**Mean nearest-neighbour distance and density calculated for crystals that contain tantalum**

For this part of the report, 11 crystals that contain tantalum were calculated with PET-MAD-S 1.6 in UPET, and their mean nearest-neighbour distance and density are given in the table. No calculation was needed for the mean atomic mass, as it was obtained from the formula of each crystal.

| crystal | mean atomic mass (u) | mean nearest-neighbour distance (Å) | density (g/cm³) |
|---|---|---|---|
| Ti4TaC5 (I4/mmm) | 43 | 2.16 | 6.9 |
| TaSbO5 (Pmma) | 55 | 1.93 | 6.6 |
| ZrTiTaN3 (P3m1) | 60 | 2.18 | 9.3 |
| TaAl6W (P-6m2) | 66 | 2.73 | 7.2 |
| TiTa3C4 (Pmmm) | 80 | 2.20 | 12.2 |
| Ta3Nb2Si3C2 (Imm2) | 84 | 2.33 | 9.6 |
| Ta3NbC4 (Pmm2) | 85 | 2.26 | 12.2 |
| Ta3Nb2Si5 (Immm) | 87 | 2.55 | 8.6 |
| TaSeN (P2_1/c) | 91 | 2.29 | 10.3 |
| TaReSi (Ima2) | 132 | 2.52 | 14.8 |
| HfTa3 (Cmmm) | 180 | 2.86 | 15.8 |

When the crystals were compared, those with a larger mean nearest-neighbour distance mostly also had a higher mean atomic mass. The trend was broken by TaAl6W and TaSeN: although the mean nearest-neighbour distance of TaAl6W (2.73 Å) was larger than that of TaSeN (2.29 Å), its mean atomic mass (66 u) was lower than that of TaSeN (91 u).